**Point defects in crystals that contain oxygen compared by maximum gap near the Fermi level and maximum atomic spin moment**

Each row gives one of 16 point defects in crystals that contain oxygen. The columns hold the maximum gap near the Fermi level and maximum atomic spin moment, as calculated with HSE03 in the unnamed plane-wave code. All calculations start from structures that had been relaxed with PBE.

| crystal | crystal structure | defect | max. gap near the Fermi level (eV) | max. spin moment of an atom (μB) |
|---|---|---|---|---|
| BiPO5 | Cc | Ge-doped, cell of 42 atoms | 2.19 | 0.1 |
| YGaIn2O6 | R3 | In vacancy (site 1 of 2), cell of 39 atoms | 1.55 | 0.6 |
| Mg2SiGeO6 | R3 | Ge vacancy, cell of 39 atoms | 3.56 | 0.6 |
| KBa3Ru2O9 | P6_3/mmc | O vacancy (6-fold site), cell of 29 atoms | 0.86 | 1.3 |
| Zr4HfO10 | I4/m | Nb-doped, cell of 60 atoms | 2.33 | 0.6 |
| NaLiTaNbO6 | R3 | Nb vacancy, cell of 39 atoms | 1.68 | 0.7 |
| CuAsH2O4 | Pna2_1 | H vacancy (site 1 of 2), cell of 31 atoms | 1.24 | 0.5 |
| Sc2ZnGeO6 | R3 | Sc vacancy (site 2 of 2), cell of 39 atoms | 2.29 | 0.7 |
| AlGaIn2O6 | P-6m2 | Pb-doped, cell of 30 atoms | 1.26 | 0.2 |
| LiTaO3 | R3c | Li-on-Ta antisite, cell of 40 atoms | 1.95 | 0.8 |
| ZnSiO3 | C2/m | Zn vacancy, cell of 29 atoms | 3.65 | 0.5 |
| ZnAlInO4 | R3m | Al vacancy, cell of 48 atoms | 2.31 | 0.5 |
| Li2TaNbO6 | R3 | Ta vacancy, cell of 39 atoms | 1.54 | 0.9 |
| MgSeO4 | Cmcm | Nb-doped, cell of 36 atoms | 3.73 | 0.4 |
| Mg2ZnO3 | Immm | 16.7% As | 0.60 | 0.3 |
| LaYAl2O6 | Imm2 | Cd-doped, cell of 40 atoms | 4.82 | 0.2 |

The largest maximum atomic spin moment here is 1.3 μB, for the O vacancy in KBa3Ru2O9. The smallest is 0.1 μB, for Ge-doped BiPO5. No clear link between maximum gap near the Fermi level and maximum atomic spin moment appears here. Averaged over the 3 crystals that contain aluminium, the maximum atomic spin moment is 0.3 μB. Averaged over all others, it is 0.6 μB.